The table below lists bulk modulus, transverse speed of sound, Young's modulus and Poisson's ratio for 10 crystals of space group C2/m, all calculated with MACE-MPA-0 in MACE.

| crystal | bulk modulus (GPa) | transverse speed of sound (km/s) | Young's modulus (GPa) | Poisson's ratio |
|---|---|---|---|---|
| Fe3Pt2 | 179.68 | 2.04 | 152.5 | 0.359 |
| Mg2TiGeO6 | 163.34 | 3.46 | 146.2 | 0.351 |
| Zn6GeO7 | 147.46 | 2.86 | 140.5 | 0.341 |
| CoPt | 236.03 | 2.34 | 229.0 | 0.338 |
| NaScMn4As4 | 67.68 | 2.13 | 71.2 | 0.325 |
| Hf4CoCu | 118.46 | 2.04 | 137.3 | 0.307 |
| Ba2RuPbO6 | 96.37 | 2.52 | 120.5 | 0.291 |
| Sn3Pb4Te7 | 37.35 | 1.68 | 51.6 | 0.270 |
| Li4ZnGeO4 | 68.94 | 3.27 | 95.7 | 0.269 |
| MgFeS2O8 | 63.63 | 3.45 | 93.6 | 0.255 |

In most cases a higher Young's modulus goes along with a higher bulk modulus. MgFeS2O8 goes against this: its Young's modulus is higher than that of NaScMn4As4 (93.6 GPa against 71.2 GPa), yet its bulk modulus is lower (63.63 GPa against 67.68 GPa). Of all the crystals listed, CoPt has the highest Young's modulus (229.0 GPa) and Sn3Pb4Te7 the lowest (51.6 GPa).